Calculated values of density, density of states near the Fermi level and volume per atom are tabulated for 8 crystals of space group R3m that contain platinum. The method is PBE and the program VASP 6.6.1. The mean atomic mass needs no calculation beyond the formula itself.

| crystal | density (g/cm³) | mean atomic mass (u) | DOS within 0.2 eV of the Fermi level (states/eV per atom) | volume per atom (Å³) |
|---|---|---|---|---|
| HgPtAs2 | 8.9 | 136 | 0.53 | 25.38 |
| MgIn3Pt2 | 9.5 | 126 | 0.44 | 22.16 |
| LiIn3Pt2 | 9.4 | 124 | 0.43 | 21.79 |
| Ga3Pt2Sn | 10.2 | 120 | 0.39 | 19.57 |
| AlNiPtIr | 14.0 | 118 | 0.99 | 14.01 |
| Ni3PtSn4 | 9.8 | 106 | 0.39 | 17.87 |
| Cu3AgPt | 11.7 | 99 | 0.33 | 14.06 |
| CoNiPt2Si2 | 11.2 | 94 | 0.35 | 13.95 |

Crystals with a higher mean atomic mass mostly have a higher density of states near the Fermi level as well. Compare MgIn3Pt2 with AlNiPtIr: the mean atomic mass is 126 u and 118 u respectively, so MgIn3Pt2 has the higher mean atomic mass, yet its density of states near the Fermi level is lower (0.44 states/eV per atom against 0.99 states/eV per atom). At 0.99 states/eV per atom, the density of states near the Fermi level of AlNiPtIr is the highest in the table. That of Cu3AgPt, 0.33 states/eV per atom, is the lowest.